## Calculated density of states near the Fermi level and maximum atomic spin moment of point defects in crystals that contain cobalt

Here we have 11 point defects in crystals that contain cobalt. For each one the table gives the density of states near the Fermi level and maximum atomic spin moment. These are calculated values, from PBEsol runs in Quantum ESPRESSO.

| crystal | crystal structure | defect | DOS within 0.4 eV of the Fermi level (states/eV per atom) | max. spin moment of an atom (μB) |
|---|---|---|---|---|
| YCo5 | P6/mmm | 6.67% Cu | 1.3 | 1.566 |
| BaCoO3 | P6_3/mmc | Ba vacancy, cell of 29 atoms | 0.4 | 0.951 |
| TiCo2 | cubic Laves | Co-on-Ti antisite, cell of 24 atoms | 1.4 | 1.380 |
| MnCo2Si | Heusler | Pt-doped, cell of 32 atoms | 0.4 | 2.913 |
| Al2Co | CdI2 type | 25% Ga | 0.6 | 0.582 |
| Al2CoCu3 | R-3m | 16.7% Pt | 0.7 | 0.822 |
| CaCo2As2 | I4/mmm | As vacancy, cell of 24 atoms | 0.8 | 0.494 |
| FeCo2Si | Heusler | Ge-doped, cell of 32 atoms | 1.1 | 2.737 |
| CoNi3PdPt3 | P-4m2 | 16.7% Cu | 1.2 | 1.990 |
| CoB | Pnma | 25% Fe | 0.5 | 0.914 |
| Fe3CoNi2 | P4/mmm | 12.5% Zn | 1.0 | 2.562 |

In this table, knowing the density of states near the Fermi level of a crystal tells you little about its maximum atomic spin moment. The two are not clearly linked.